Values of Debye temperature and density for 10 crystals that contain sulfur are given below. They were calculated with UPET at the PET-OMat-S level.

```
crystal	elastic Debye temperature (K)	density (g/cm³)
Au3PS3 (R3c)	119.0	7.6
Cd3Ni3S4 (Pm)	206.9	5.2
Ba2SeS (P4/mmm)	223.5	4.5
InTlCu2S4 (I-4)	248.6	5.3
Zn4TeSe2S (Cm)	259.9	5.0
BePbS2 (P4/mmm)	292.6	5.5
Zn3Ga3SbAs2S3 (Cm)	313.3	4.6
MgMnS2 (P-4m2)	315.4	2.6
Zn3Al3AsP2S3 (Cm)	410.2	3.4
ScMn3S4 (Pm-3m)	418.8	4.1
```

The density ranges from 2.6 g/cm³ for MgMnS2 to 7.6 g/cm³ for Au3PS3. Crystals with a higher density mostly have a lower Debye temperature. An exception: BePbS2 has a higher density than Ba2SeS (5.5 g/cm³ against 4.5 g/cm³), yet its Debye temperature of 292.6 K is higher than the 223.5 K of Ba2SeS. ScMn3S4 is another exception. It has the higher density (4.1 g/cm³ against 2.6 g/cm³ for MgMnS2), but its Debye temperature is higher: 418.8 K against 315.4 K.